Table of band gap and effective hole mass for crystals that contain magnesium

For 10 crystals that contain magnesium, I ran PBE calculations in VASP 6.6.1 and collected the band gap and effective hole mass in the table below. All geometries come from an earlier relaxation with r2SCAN. The mean atomic mass follows from the formula alone and was not computed.

```
crystal	mean atomic mass (u)	band gap (eV)	hole mass (mₑ)
MgZnCd6Hg2Se10 (P1)	98	0.4	0.1
CaMgTe4 (P2_1/c)	96	1.4	0.5
MgCd3HgSe5 (Cm)	96	0.5	0.2
CaMg3Te8 (R-3)	94	1.3	0.5
MgTe2 (Pa-3)	93	1.2	0.6
MgCdSnO3 (Pmm2)	51	0.6	1.4
SrMgZrSnO6 (I-4)	42	3.4	1.4
MgTi2O5 (Cmcm)	25	2.8	1.1
Mg4ZnO5 (C2/m)	24	3.6	1.2
Mg6ZnO7 (R-3m)	23	3.6	1.6
```

There is a tendency for the effective hole mass to be smaller where the mean atomic mass is higher. An exception to this is MgCdSnO3 compared with MgTi2O5. Its mean atomic mass is higher (51 u against 25 u), and still its effective hole mass (1.4 mₑ) is larger than that of MgTi2O5 (1.1 mₑ). Averaged over the 5 entries that contain oxygen, the effective hole mass is 1.3 mₑ. The remaining crystals average 0.4 mₑ.